The table lists the formation energy and longitudinal speed of sound of 6 crystals of space group Fm-3m, calculated with r2SCAN+D3(BJ) in the unnamed code. The mean atomic mass was derived from the formula rather than computed.

```
crystal    formation energy (eV/atom)  mean atomic mass (u)  longitudinal speed of sound (km/s)
K2MgZnF6                      −3.2363                  28.2                                6.29
TiCd2SiO6                     −2.3059                  39.7                                7.68
Ba2TiSiO6                     −3.1895                  44.7                                7.65
Ba2TaAlO6                     −3.3523                  57.9                                6.55
Na6CdBr8                      −1.8233                  59.3                                3.22
Na6CdI8                       −1.5302                  84.4                                2.69
```

A higher mean atomic mass tended to go with a lower longitudinal speed of sound. One exception was Ba2TiSiO6: its mean atomic mass was higher than that of K2MgZnF6 (44.7 u against 28.2 u), yet its longitudinal speed of sound was higher (7.65 km/s against 6.29 km/s). The lowest longitudinal speed of sound in the table belonged to Na6CdI8 (2.69 km/s), the highest to TiCd2SiO6 (7.68 km/s).